Calculations with MS2 in VASP provided the density and lattice parameter a of the 9 crystals with the rock-salt structure listed here. Only the chemical formula is needed for the mean atomic mass, so it is not a result of the calculations.

```json
[
  {"crystal": "CdS", "density (g/cm³)": 5.93, "a (Å)": 5.4479, "mean atomic mass (u)": 72.23},
  {"crystal": "RbBr", "density (g/cm³)": 3.29, "a (Å)": 6.9402, "mean atomic mass (u)": 82.69},
  {"crystal": "ZrN", "density (g/cm³)": 7.30, "a (Å)": 4.5756, "mean atomic mass (u)": 52.62},
  {"crystal": "NaCl", "density (g/cm³)": 2.26, "a (Å)": 5.5548, "mean atomic mass (u)": 29.22},
  {"crystal": "BaTe", "density (g/cm³)": 5.06, "a (Å)": 7.0312, "mean atomic mass (u)": 132.47},
  {"crystal": "ScAs", "density (g/cm³)": 4.87, "a (Å)": 5.4685, "mean atomic mass (u)": 59.94},
  {"crystal": "LaN", "density (g/cm³)": 6.92, "a (Å)": 5.2742, "mean atomic mass (u)": 76.46},
  {"crystal": "CdSe", "density (g/cm³)": 6.99, "a (Å)": 5.6656, "mean atomic mass (u)": 95.69},
  {"crystal": "CdO", "density (g/cm³)": 8.11, "a (Å)": 4.7197, "mean atomic mass (u)": 64.20}
]
```

Among these crystals, the lattice parameter a is largest for BaTe, at 7.0312 Å, and smallest for ZrN, at 4.5756 Å. In general, the density is lower where the lattice parameter a is larger. The tendency fails for BaTe and NaCl. Although BaTe has the larger lattice parameter a, 7.0312 Å against 5.5548 Å, its density of 5.06 g/cm³ is higher than the 2.26 g/cm³ of NaCl. The same holds for CdSe relative to CdS: the lattice parameter a is larger for CdSe (5.6656 Å vs. 5.4479 Å), whereas the density is higher (6.99 g/cm³ vs. 5.93 g/cm³). With nearly equal lattice parameter a, 5.5548 Å for NaCl and 5.4685 Å for ScAs, the two crystals still differ clearly in density, 2.26 g/cm³ compared with 4.87 g/cm³. The series CdO 4.7197 Å, CdS 5.4479 Å, CdSe 5.6656 Å differs in one element only, taken down its group, and the lattice parameter a increases throughout.